So what we're looking at is mean nearest-neighbour distance and effective hole mass for 10 crystals of four elements, all calculated with PBE in VASP 6.6.1.

| crystal | mean nearest-neighbour distance (Å) | hole mass (mₑ) |
|---|---|---|
| Cs2RbSn3Br9 (P-3m1) | 3.18 | 0.066 |
| Na2MnZnAs2 (P-4m2) | 2.75 | 0.305 |
| ZrHfTi2S8 (P1) | 2.45 | 0.399 |
| Y2ScAlN4 (R-3m) | 2.28 | 0.406 |
| Be2CdHgS4 (P3m1) | 2.22 | 0.556 |
| La3Si2N3O4 (Immm) | 2.10 | 0.950 |
| ScPb2BiO6 (Imm2) | 2.13 | 0.952 |
| Li7AgAuN3 (R3m) | 2.05 | 1.545 |
| BaTi2PbO6 (P4mm) | 2.02 | 1.605 |
| CsYHf2O6 (P4/mmm) | 2.21 | 1.624 |

If you sort by mean nearest-neighbour distance, the effective hole mass mostly goes down, so a larger mean nearest-neighbour distance tends to come with a smaller effective hole mass. Against the trend, CsYHf2O6 has a larger mean nearest-neighbour distance than La3Si2N3O4, 2.21 Å against 2.10 Å, and an effective hole mass that is larger, 1.624 mₑ against 0.950 mₑ. The 4 crystals that contain oxygen have a mean effective hole mass of 1.283 mₑ, and the rest have one of 0.546 mₑ.